We calculate maximum gap near the Fermi level, change in volume per atom, substitution energy and distance to the site's neighbours for 8 point defects in crystals that contain selenium with rev-vdW-DF2, running VASP 6.6.1, and list the results below.

| crystal | crystal structure | defect | max. gap near the Fermi level (eV) | change in volume (%) | substitution energy (eV) | mean distance to neighbours (Å) |
|---|---|---|---|---|---|---|
| Mg2Al2Se5 | P-3m1 | In-doped, cell of 36 atoms | 0.94 | 1.4 | 1.0 | 2.613 |
| Al8Se7S | Pm | Sb-doped, cell of 32 atoms | 0.81 | 0.9 | 2.7 | 2.647 |
| WSeS | P-6m2 | Sb-doped, cell of 24 atoms | 0.78 | 1.9 | 2.6 | 2.751 |
| WMo3Te6Se2 | P3m1 | Br-doped, cell of 36 atoms | 0.53 | -0.1 | 1.0 | 2.698 |
| WMoTe2Se2 | P-6m2 | Nb-doped, cell of 24 atoms | 0.41 | 0.0 | -1.3 | 2.603 |
| Ge2SnTe2Se | P3m1 | S-doped, cell of 24 atoms | 0.32 | -0.8 | -0.1 | 2.849 |
| ZrSe2 | CdI2 type | Mg-doped, cell of 27 atoms | 0.24 | -1.3 | 2.7 | 2.723 |
| WMoTe2SeS | P3m1 | As-doped, cell of 24 atoms | 0.20 | -1.1 | 1.3 | 2.533 |

The maximum gap near the Fermi level and the change in volume per atom tend to rise together here: a larger maximum gap near the Fermi level usually comes with a larger change in volume per atom. Not every pair follows the pattern. For In-doped Mg2Al2Se5 and Sb-doped WSeS, the maximum gaps near the Fermi level are 0.94 eV and 0.78 eV, so In-doped Mg2Al2Se5 has the larger maximum gap near the Fermi level, yet the changes in volume per atom are 1.4 % and 1.9 %, and the change in volume per atom of In-doped Mg2Al2Se5 is the smaller one. Among these crystals, In-doped Mg2Al2Se5 shows the largest maximum gap near the Fermi level (0.94 eV), while As-doped WMoTe2SeS shows the smallest (0.20 eV). The energies listed are for neutral defects, where atoms move to or from the pure elements.